# Overview of the calculated minimum optical phonon frequency and effective electron mass of crystals of four elements

The minimum optical phonon frequency and effective electron mass reported here for 16 crystals of four elements are calculated values. They were obtained with the unnamed code, using PBEsol.

```
crystal      structure  min. optical phonon at Γ (cm⁻¹)  electron mass (mₑ)
Cs2Pb2I3Br3       Pmmm                            −25.2                 0.2
YGaIn2O6         P-6m2                            −54.8                 0.2
Li2LuInO4        I-4m2                             78.4                 0.4
Ba2CaTi3O9      P4/mmm                           −157.0                 0.6
Lu2ScAlO6        P-6m2                             72.5                 0.8
SrCaZr2O6        Fm-3m                           −216.0                 0.5
ZnCd3Se2S2        Cmm2                             45.5                 0.1
Sc2ZrPbO6       P4/mmm                           −292.4                 0.4
Sc3GaInN5          R3m                             85.8                 0.5
NaLiIn2Se4      C222_1                             14.6                 0.2
Ca2LaTaO6         C2/m                            −38.6                 0.8
GaInGeO4           R3m                             49.3                 0.3
AlGa2SbP2         Imm2                             65.2                 0.2
Y2ScGaN4            Cm                             65.7                 0.3
Ba2GaIn3O8          P3                           −138.4                 0.3
Al2GaInO6           R3                            164.5                 0.3
```

For the crystals in the table, the minimum optical phonon frequency gives no clear indication of the effective electron mass.

By convention, imaginary phonon frequencies are reported as negative values in the table. Any such value indicates that the structure is unstable in the form considered.